Listed below are 10 crystals of three elements together with their minimum direct gaps, as calculated in SIESTA at the PBE+D3(BJ) level. Structural relaxation was carried out earlier with PBE and not repeated for these calculations. The column of mean atomic masses needs no calculation, since it comes straight from the formula.

| crystal | mean atomic mass (u) | minimum direct gap (eV) |
|---|---|---|
| Sr4Bi2O (I4/mmm) | 112.1 | 0.9 |
| ZnCdTe2 (P3m1) | 108.2 | 0.8 |
| CsBSe3 (P2_1/c) | 76.1 | 1.7 |
| Ga2TeS2 (I4_1md) | 66.2 | 2.2 |
| Ba2In2O5 (Ima2) | 64.9 | 1.0 |
| K4I2O (I4/mmm) | 60.9 | 1.3 |
| Mg5Se2S3 (R3m) | 37.6 | 2.8 |
| CdSO4 (Pmn2_1) | 34.7 | 3.2 |
| MgGeO3 (C2/c) | 29.0 | 2.6 |
| Mg3ZnO4 (R-3m) | 25.3 | 3.2 |

As a general trend, a crystal with a larger minimum direct gap tends to have a lower mean atomic mass. The trend does not hold for CsBSe3 and Ba2In2O5. Although the minimum direct gap of CsBSe3 is larger (1.7 eV against 1.0 eV), its mean atomic mass of 76.1 u is higher than the 64.9 u of Ba2In2O5. The tendency fails too for Ga2TeS2 relative to K4I2O. The minimum direct gap of Ga2TeS2 is larger (2.2 eV and 1.3 eV respectively), but its mean atomic mass is higher (66.2 u and 60.9 u respectively). The mean minimum direct gap is 2.9 eV among the 3 crystals that contain magnesium and 1.6 eV among those that do not.